Calculated values of bulk modulus, Young's modulus and Poisson's ratio are given below for 16 crystals that contain aluminium. All were obtained with SevenNet-0 using SevenNet 0.13.0. Such calculations give no indication of whether every one of these crystals can be made, and some of them exist only on paper.

```json
[
  {"crystal": "TiAlCoCu (P4mm)", "bulk modulus (GPa)": 143.92, "Young's modulus (GPa)": 104.9, "Poisson's ratio": 0.379},
  {"crystal": "HfZn3Al3 (R-3m)", "bulk modulus (GPa)": 79.48, "Young's modulus (GPa)": 78.9, "Poisson's ratio": 0.335},
  {"crystal": "AlBPN (P3m1)", "bulk modulus (GPa)": 124.51, "Young's modulus (GPa)": 112.7, "Poisson's ratio": 0.349},
  {"crystal": "Al3GaIn6P10 (C2)", "bulk modulus (GPa)": 65.26, "Young's modulus (GPa)": 76.2, "Poisson's ratio": 0.305},
  {"crystal": "NbAlCoIr (P4mm)", "bulk modulus (GPa)": 286.99, "Young's modulus (GPa)": 124.6, "Poisson's ratio": 0.428},
  {"crystal": "AlInPd (half-Heusler)", "bulk modulus (GPa)": 90.90, "Young's modulus (GPa)": 36.9, "Poisson's ratio": 0.432},
  {"crystal": "ZnAl4CdO8 (F-43m)", "bulk modulus (GPa)": 181.58, "Young's modulus (GPa)": 179.8, "Poisson's ratio": 0.335},
  {"crystal": "Al12SbAs2P9 (Cm)", "bulk modulus (GPa)": 81.72, "Young's modulus (GPa)": 88.2, "Poisson's ratio": 0.320},
  {"crystal": "Al2AsP (P-4m2)", "bulk modulus (GPa)": 82.69, "Young's modulus (GPa)": 94.2, "Poisson's ratio": 0.310},
  {"crystal": "ScAlN2 (P4/mmm)", "bulk modulus (GPa)": 243.20, "Young's modulus (GPa)": 356.4, "Poisson's ratio": 0.256},
  {"crystal": "AlAuTe2 (R3m)", "bulk modulus (GPa)": 44.70, "Young's modulus (GPa)": 23.4, "Poisson's ratio": 0.413},
  {"crystal": "Al8Co3 (C2/m)", "bulk modulus (GPa)": 124.96, "Young's modulus (GPa)": 79.1, "Poisson's ratio": 0.395},
  {"crystal": "K2Al2TeSO2 (Pmm2)", "bulk modulus (GPa)": 38.30, "Young's modulus (GPa)": 25.4, "Poisson's ratio": 0.390},
  {"crystal": "Sc2Al2SiO8 (C2/m)", "bulk modulus (GPa)": 157.43, "Young's modulus (GPa)": 174.6, "Poisson's ratio": 0.315},
  {"crystal": "Sc3AlN4 (Pm-3m)", "bulk modulus (GPa)": 214.63, "Young's modulus (GPa)": 307.3, "Poisson's ratio": 0.261},
  {"crystal": "AlAu2PbO4 (P-6m2)", "bulk modulus (GPa)": 136.51, "Young's modulus (GPa)": 79.4, "Poisson's ratio": 0.403}
]
```

Crystals with a higher bulk modulus tend to have a higher Young's modulus as well. An exception is formed by Al8Co3 and Al2AsP: the bulk modulus of Al8Co3 (124.96 GPa) is higher than that of Al2AsP (82.69 GPa), yet its Young's modulus (79.1 GPa) is lower than that of Al2AsP (94.2 GPa). The tendency is likewise not followed by NbAlCoIr and ZnAl4CdO8. The higher bulk modulus is found for NbAlCoIr (286.99 GPa, compared with 181.58 GPa for ZnAl4CdO8), while the Young's modulus of NbAlCoIr, 124.6 GPa, is lower than that of ZnAl4CdO8, 179.8 GPa. The 3 crystals that contain scandium have a mean bulk modulus of 205.09 GPa, the others one of 113.96 GPa.